### Ionisation energy and surface energy of films with (001) faces that contain oxygen

This table holds ionisation energy and surface energy of 14 films with (001) faces that contain oxygen. Each value is a PBE result from Quantum ESPRESSO.

<table>
<tr><th>crystal</th><th>crystal structure</th><th>film</th><th>ionisation energy (eV)</th><th>surface energy (J/m²)</th></tr>
<tr><td>CO2(001)</td><td>P4_12_12</td><td>7.1 Å</td><td>9.2</td><td>-0.741</td></tr>
<tr><td>ZnWO4(001)</td><td>P2/c</td><td>10.0 Å</td><td>7.7</td><td>0.761</td></tr>
<tr><td>ScNbO4(001)</td><td>I4_1/a</td><td>8.0 Å</td><td>7.6</td><td>0.616</td></tr>
<tr><td>HfGeO4(001)</td><td>I4_1/a</td><td>5.3 Å</td><td>7.4</td><td>0.874</td></tr>
<tr><td>LuNbO4(001)</td><td>P2/c</td><td>10.5 Å</td><td>7.3</td><td>0.892</td></tr>
<tr><td>TaAlO4(001)</td><td>C2/m</td><td>12.4 Å</td><td>6.8</td><td>0.730</td></tr>
<tr><td>SnO2(001)</td><td>rutile</td><td>4.9 Å</td><td>6.2</td><td>1.904</td></tr>
<tr><td>Ag2CO3(001)</td><td>P2_1/m</td><td>15.0 Å</td><td>6.1</td><td>0.317</td></tr>
<tr><td>MgO(001)</td><td>rock salt</td><td>12.8 Å</td><td>5.2</td><td>0.886</td></tr>
<tr><td>LiInO2(001)</td><td>I4_1/amd</td><td>9.5 Å</td><td>5.2</td><td>0.736</td></tr>
<tr><td>TiWO4(001)</td><td>P2_1/c</td><td>5.0 Å</td><td>4.8</td><td>0.842</td></tr>
<tr><td>SrCO3(001)</td><td>Pnma</td><td>8.5 Å</td><td>4.5</td><td>0.551</td></tr>
<tr><td>BaAgO2(001)</td><td>Cmcm</td><td>4.4 Å</td><td>4.3</td><td>0.584</td></tr>
<tr><td>CaO(001)</td><td>rock salt</td><td>4.8 Å</td><td>3.9</td><td>0.633</td></tr>
</table>

Sorting by surface energy does not bring out any clear order in ionisation energy. 1.904 J/m² for SnO2(001) is the highest surface energy listed. The lowest is -0.741 J/m², for CO2(001).